Calculated linear thermal expansion coefficient at 300 K and entropy at 298 K are given for 16 crystals that contain beryllium, using PET-OMAD-S as implemented in UPET.

| crystal | linear thermal expansion at 300 K (×10⁻⁶/K) | entropy at 298 K (J/(K·mol of atoms)) |
|---|---|---|
| BeCl2 (P3_121) | 23.0 | 27 |
| BeHgS2 (R3m) | 6.3 | 30 |
| ZnBeTe2 (P-4m2) | 9.0 | 33 |
| Ti4BeRu3 (Im-3m) | 8.5 | 26 |
| ZnBeSe2 (P-4m2) | 7.2 | 29 |
| Be3HgTe4 (P-43m) | 9.5 | 33 |
| BeCdTeSe (Pmm2) | 7.9 | 35 |
| BeO (P4_2/mnm) | 4.5 | 8 |
| Be4TeS3 (P-43m) | 6.8 | 19 |
| LiBeAs (P4/nmm) | 19.5 | 23 |
| BeSnAs2 (I-42d) | 5.4 | 30 |
| BeS (wurtzite) | 5.5 | 15 |
| Be2AlRh3 (P-3m1) | 9.6 | 23 |
| Be2B (antifluorite) | 6.1 | 9 |
| BeF2 (P3_121) | 24.1 | 18 |
| Be2TeSe (I-42d) | 7.5 | 25 |

Among all entries, BeCdTeSe has the highest entropy at 298 K at 35 J/(K·mol of atoms), while BeO has the lowest at 8 J/(K·mol of atoms). We see no systematic dependence of linear thermal expansion coefficient at 300 K on entropy at 298 K here. A mean entropy at 298 K of 29 J/(K·mol of atoms) is found for the 5 crystals that contain tellurium. The remaining crystals average 22 J/(K·mol of atoms).